### A table of density of states near the Fermi level and distance to the site's neighbours for point defects in crystals that contain nickel

The table lists the density of states near the Fermi level and distance to the site's neighbours of 15 point defects in crystals that contain nickel, all calculated with PBEsol in Quantum ESPRESSO.

| crystal | crystal structure | defect | DOS within 0.4 eV of the Fermi level (states/eV per atom) | mean distance to neighbours (Å) |
|---|---|---|---|---|
| Ni3PdSi4 | Pm | 25% In | 0.289 | 2.64 |
| MnNiSb | half-Heusler | 12.5% Cu | 0.300 | 2.57 |
| CoNiSi4 | P4/mmm | 25% As, −1% biaxial strain in the (001) plane | 0.313 | 2.37 |
| Al2NiPt | Pmn2_1 | 25% Ga | 0.333 | 2.72 |
| Zn4Ni3Cu | I4/mmm | 16.7% Ag, +1.6% biaxial strain in the (001) plane | 0.409 | 2.63 |
| NiPtSi | half-Heusler | Cu-doped, cell of 24 atoms | 0.476 | 2.35 |
| NiS | NiAs type | 16.7% Cu | 0.673 | 2.44 |
| MnNiP | P-62m | 16.7% Se | 0.684 | 2.35 |
| ScNi2 | cubic Laves | Cu-doped, cell of 24 atoms | 0.758 | 2.42 |
| Ni2Cu3 | R-3m | 25% Pt | 0.795 | 2.61 |
| ZrNi2 | cubic Laves | 25% Sc | 0.907 | 2.87 |
| FeCo2Ni | P4/mmm | 12.5% Zn | 0.986 | 2.49 |
| NiMo | P4/mmm | 25% W, +1.6% biaxial strain in the (001) plane | 0.990 | 2.63 |
| CaHfNi10 | P6/mmm | 10% Cd | 0.991 | 2.54 |
| KNi2Se2 | I4/mmm | Rb-doped, cell of 25 atoms | 1.051 | 3.62 |

In this table, the density of states near the Fermi level and the distance to the site's neighbours show no clear relation to each other.